**Computed distance to the site's neighbours and change in volume per atom of point defects in crystals that contain antimony**

For 14 point defects in crystals that contain antimony, the distance to the site's neighbours and change in volume per atom were calculated at the r2SCAN level in GPAW. The results are tabulated below.

\begin{tabular}{lrrrr}
\hline
crystal & crystal structure & defect & mean distance to neighbours (Å) & change in volume (\%) \\
\hline
CaSb2O6 & P-31m & 16.7\% N & 2.07 & 2.112 \\
LaPd2Sb2 & P4/nmm & 25\% Pb & 2.75 & 1.669 \\
CsSbO3 & cubic perovskite & 25\% Sn & 2.14 & 1.431 \\
In3SbP2 & C222 & 25\% Si & 2.59 & 1.038 \\
ZnSnSb2 & I-42d & 25\% Ag & 2.69 & 1.003 \\
AlIn2Sb2As & P3m1 & Se-doped, cell of 24 atoms & 2.71 & -0.586 \\
TaNbSb2 & Imm2 & 20\% W & 2.77 & -0.765 \\
AuSb2 & Pa-3 & 25\% Zn & 2.78 & -0.787 \\
Y4Sb2S3 & P-6m2 & 25\% Ge & 3.00 & -0.969 \\
TaNb5Sb6 & Cm & 16.7\% Si & 2.62 & -3.384 \\
Ga3In2Sb5 & Imm2 & 20\% Ge & 2.50 & -4.319 \\
GaIn3Sb4 & Cm & 25\% S & 2.61 & -4.379 \\
SrCuSb & P6\_3/mmc & 25\% Lu & 3.08 & -5.451 \\
In4SbAs2N & Pmm2 & 25\% C & 2.20 & -6.650 \\
\hline
\end{tabular}

The change in volume per atom and the distance to the site's neighbours appeared unrelated for this set. The distance to the site's neighbours ranged from 2.07 Å for CaSb2O6 with 16.7% N to 3.08 Å for SrCuSb with 25% Lu.